Table of volume per atom and density for crystals that contain rhodium

The table below gives the volume per atom and density of 16 crystals that contain rhodium, which I calculated with SevenNet-0 in SevenNet. The mean atomic mass column comes from the formula alone, not from the calculations.

```
crystal     structure  volume per atom (Å³)  mean atomic mass (u)  density (g/cm³)
Sr3ZrRhO7        I4mm                  14.6                 47.42             5.39
MgRh2O4        spinel                  11.6                 42.02             6.01
CaRh2P2        I4/mmm                  16.1                 61.57             6.36
CuRhO2           R-3m                  12.2                 49.61             6.75
V3Rh            Pm-3n                  13.6                 63.93             7.78
Al5Rh2Ru3      P4/mmm                  13.6                 64.39             7.87
MnCd2Rh       Heusler                  17.3                 95.67             9.16
CoNiCuRh           Cm                  12.1                 71.02             9.75
CoRhAs           Pnma                  13.2                 78.92             9.91
NiRhMo6          Pm-3                  15.3                 92.16            10.02
NiRh             R-3m                  12.7                 80.80            10.53
LuRh3B2        P6/mmm                  13.1                 84.22            10.64
CoRh           P4/mmm                  12.6                 80.92            10.69
CdRh2GePb2       Fmm2                  20.7                134.21            10.77
AlCuPtRh        F-43m                  14.0                 97.13            11.54
RhPb           P6/mmm                  21.6                155.06            11.90
```

I find the largest value of density for RhPb, 11.90 g/cm³, and the smallest for Sr3ZrRhO7, 5.39 g/cm³. On the whole, the mean atomic mass rises with the density, though not for every pair. NiRh and MnCd2Rh go against this: NiRh has the higher density of the two (10.53 g/cm³ against 9.16 g/cm³), yet its mean atomic mass is lower (80.80 u against 95.67 u). Although MnCd2Rh has heavier atoms than NiRh, its density is lower. This follows from the volume per atom, which is 17.3 Å³ for MnCd2Rh and 12.7 Å³ for NiRh. The larger volume outweighs the larger mass. I see the same kind of exception when comparing CoRh with NiRhMo6. The density of CoRh is higher, 10.69 g/cm³ against 10.02 g/cm³, yet the mean atomic mass of CoRh is lower, 80.92 u against 92.16 u for NiRhMo6. The volume per atom of NiRhMo6 is 15.3 Å³, compared with 12.6 Å³ for CoRh. Since density is mass per volume, this extra room more than makes up for the heavier atoms of NiRhMo6, and NiRhMo6 ends up the less dense of the two. Among the 3 entries that contain oxygen, the density averages 6.05 g/cm³. The remaining crystals average 9.76 g/cm³.